### Calculated values of minimum direct gap, electron affinity and ionisation energy across films with (001) faces

The table below lists the calculated minimum direct gap, electron affinity and ionisation energy of 6 films with (001) faces. All values were obtained with WC in PySCF 2.15.1. Before these calculations, the structures had been relaxed with PBEsol.

\begin{tabular}{lrrrrr}
\hline
crystal & crystal structure & film & minimum direct gap (eV) & electron affinity (eV) & ionisation energy (eV) \\
\hline
Rh4SbAs3Te4(001) & – & 12 Å, Sb at the surface & 0.285 & 4.653 & 4.9 \\
SnTe(001) & rock salt & 15.7 Å & 0.238 & 3.938 & 4.2 \\
PbTe(001) & rock salt & 12.9 Å & 0.908 & 3.634 & 4.5 \\
BaSe(001) & rock salt & 9.9 Å & 1.909 & 2.378 & 4.3 \\
KH(001) & – & 11 Å, K at the surface & 3.309 & 0.697 & 4.0 \\
CsKH2(001) & – & 11 Å, Cs at the surface & 2.152 & 0.397 & 1.9 \\
\hline
\end{tabular}

The ionisation energy ranges from 1.9 eV for CsKH2(001) up to 4.9 eV for Rh4SbAs3Te4(001). As a rule, though not without exceptions, a higher ionisation energy goes along with a larger electron affinity in this set. Compare PbTe(001) with SnTe(001). The ionisation energy is higher for PbTe(001) (4.5 eV against 4.2 eV), but the electron affinity of PbTe(001) is smaller (3.634 eV against 3.938 eV). The mean ionisation energy is 4.5 eV among the 3 crystals that contain tellurium and 3.4 eV among the rest.